Results for sheets that contain tellurium: interlayer binding energy and layer spacing

The table below lists the interlayer binding energy and layer spacing of 8 sheets that contain tellurium, as they were calculated with PBE+D3(BJ) in GPAW 26.7.0.

```
crystal                             form  binding energy of the two layers (J/m²)  layer spacing (Å)
TiTe2      parallel, Te over a deeper Te                                     0.60             6.4556
GaTe                parallel, Te over Te                                     0.18             9.1257
MoTeS         parallel, Te over a hollow                                     0.60             6.3577
HfTeS             turned 180°, S over Te                                     0.28             6.8588
GaInTeSe         turned 180°, Te over In                                     0.30             8.3781
HfTeSe              parallel, Te over Hf                                     0.39             6.5614
TaTeS                parallel, S over Ta                                     0.60             6.3942
ScBiTeSe2        turned 180°, Te over Bi                                     0.39             9.8154
```

The values of the layer spacing spanned the range between MoTeS, with 6.3577 Å, and ScBiTeSe2, with 9.8154 Å. As a tendency, the interlayer binding energy decreased across the table as the layer spacing increased.

An exception was found in ScBiTeSe2 and HfTeS. Although the layer spacing was larger for ScBiTeSe2 (9.8154 Å) than for HfTeS (6.8588 Å), the interlayer binding energy of ScBiTeSe2 was higher: 0.39 J/m² against 0.28 J/m². Averaged over the 3 crystals that contain sulfur, the layer spacing came to 6.5369 Å, against 8.0672 Å for the remaining crystals.